10 crystals that contain silicon are listed below with their maximum zone-centre phonon frequency without LO shift, minimum optical phonon frequency and volume per atom. All values were calculated with revPBE in VASP 6.6.1.

```
crystal   structure  max. phonon at Γ, no LO shift (cm⁻¹)  min. optical phonon at Γ (cm⁻¹)  volume per atom (Å³)
SiC        wurtzite                                809.19                            256.6                  10.6
WSi2         P6_222                                408.60                            151.3                  13.7
Pt2Si        I4/mmm                                316.25                            126.3                  16.0
Si7Ge         P-4m2                                488.81                            103.1                  21.1
Si5Ge          Imm2                                488.32                            119.0                  21.2
Si3Ge          P3m1                                476.17                             88.7                  21.5
Si2Ge          P3m1                                468.33                             75.1                  21.8
SiGe          P-3m1                                460.34                             48.6                  22.4
SiGe7          Amm2                                358.48                             59.9                  24.1
Si2Ge3Sn      I-4m2                                369.79                             61.6                  25.0
```

SiC sits at the bottom in volume per atom with 10.6 Å³. Si2Ge3Sn sits at the top with 25.0 Å³. In most cases, the minimum optical phonon frequency is lower where the volume per atom is larger. Si2Ge3Sn has a larger volume per atom than SiGe (25.0 Å³ against 22.4 Å³). Its minimum optical phonon frequency is nevertheless higher: 61.6 cm⁻¹ against 48.6 cm⁻¹. The mean volume per atom is 22.4 Å³ among the 7 crystals that contain germanium and 13.4 Å³ among the others.

Volumes from revPBE tend to be slightly too large, which makes the densities slightly too low.